Surface energy, band gap, ionisation energy and electron affinity for a set of films with (111) faces: calculated values

Listed below are 18 films with (111) faces together with their surface energy, band gap, ionisation energy and electron affinity. Each value is the result of a PBEsol calculation performed in VASP.

| crystal | crystal structure | film | surface energy (J/m²) | band gap (eV) | ionisation energy (eV) | electron affinity (eV) |
|---|---|---|---|---|---|---|
| CaF2(111) | fluorite | 15.6 Å | 0.419 | 6.838 | 8.104 | 1.3 |
| SrF2(111) | fluorite | 13.3 Å | 0.381 | 6.486 | 7.742 | 1.3 |
| Cs2SnCl6(111) | Fm-3m | 11.9 Å | 0.067 | 2.790 | 6.838 | 4.0 |
| Cs2HfCl6(111) | Fm-3m | 11.9 Å | 0.062 | 4.206 | 6.819 | 2.6 |
| PbF2(111) | fluorite | 3.4 Å | 0.339 | 3.530 | 6.729 | 3.2 |
| Rb2PdCl6(111) | Fm-3m | 22.7 Å | 0.083 | 1.245 | 6.658 | 5.4 |
| Cs2TiCl6(111) | Fm-3m | 11.8 Å | 0.069 | 2.316 | 6.614 | 4.3 |
| Rb2TiCl6(111) | Fm-3m | 22.8 Å | 0.069 | 2.143 | 6.611 | 4.5 |
| Cs2SnBr6(111) | Fm-3m | 6.2 Å | 0.065 | 1.781 | 6.304 | 4.5 |
| Cs2SeBr6(111) | Fm-3m | 12.3 Å | 0.073 | 1.938 | 6.159 | 4.2 |
| Cs2TeCl6(111) | Fm-3m | 6.0 Å | 0.062 | 2.731 | 6.047 | 3.3 |
| SnF2(111) | fluorite | 16.7 Å | 0.123 | 3.007 | 5.610 | 2.6 |
| Mg2OsH6(111) | Fm-3m | 11.5 Å | 0.550 | 3.224 | 5.182 | 2.0 |
| Ag2O(111) | Pn-3m | 10.9 Å | 0.598 | 0.388 | 5.033 | 4.6 |
| Cu2O(111) | Pn-3m | 12.2 Å | 0.934 | 0.488 | 4.832 | 4.3 |
| Li2Te(111) | antifluorite | 11.2 Å | 0.271 | 2.719 | 4.534 | 1.8 |
| Mg2Ge(111) | antifluorite | 7.4 Å | 0.655 | 0.658 | 3.413 | 2.8 |
| Rb2Se(111) | antifluorite | 13.8 Å | 0.152 | 1.788 | 3.094 | 1.3 |

Crystals with a larger band gap tend to have a smaller electron affinity, although the relation is not strict. The tendency does not hold for PbF2(111) and Rb2Se(111): with 3.530 eV the band gap of PbF2(111) is larger than the 1.788 eV of Rb2Se(111), while the electron affinity of PbF2(111), 3.2 eV, is larger than that of Rb2Se(111), 1.3 eV. The 4 crystals that contain fluorine have a mean electron affinity of 2.1 eV, compared with 3.5 eV for the remaining ones.